Crystals of space group P4/nmm: Fermi velocities

We start from a table of 9 crystals of space group P4/nmm. The columns give the Fermi velocities, which were obtained from LDA calculations run in FLEUR MaX-R8.1. The atomic positions and cell shapes were taken from a relaxation with PBE+D3(BJ). The mean atomic mass is not a result of the calculations. It follows directly from the chemical formula.

| crystal | mean Fermi velocity (×10⁵ m/s) | mean atomic mass (u) |
|---|---|---|
| MnS | 2.43 | 43.50 |
| FeS | 3.06 | 43.95 |
| NiS | 3.39 | 45.38 |
| CoS | 2.40 | 45.50 |
| CuS | 3.61 | 47.80 |
| NiSe | 3.19 | 68.83 |
| CuSe | 4.80 | 71.26 |
| InP | 3.89 | 72.90 |
| InAs | 5.19 | 94.87 |

As a rule, Fermi velocity and mean atomic mass move together in this table. A higher Fermi velocity tends to come with a higher mean atomic mass, though not in every case. Compare FeS and CoS. FeS has the higher Fermi velocity, 3.06 ×10⁵ m/s against 2.40 ×10⁵ m/s. But its mean atomic mass, 43.95 u, is lower than the 45.50 u of CoS. Reading down the Fermi velocity column, InAs has the highest value at 5.19 ×10⁵ m/s, and CoS has the lowest at 2.40 ×10⁵ m/s.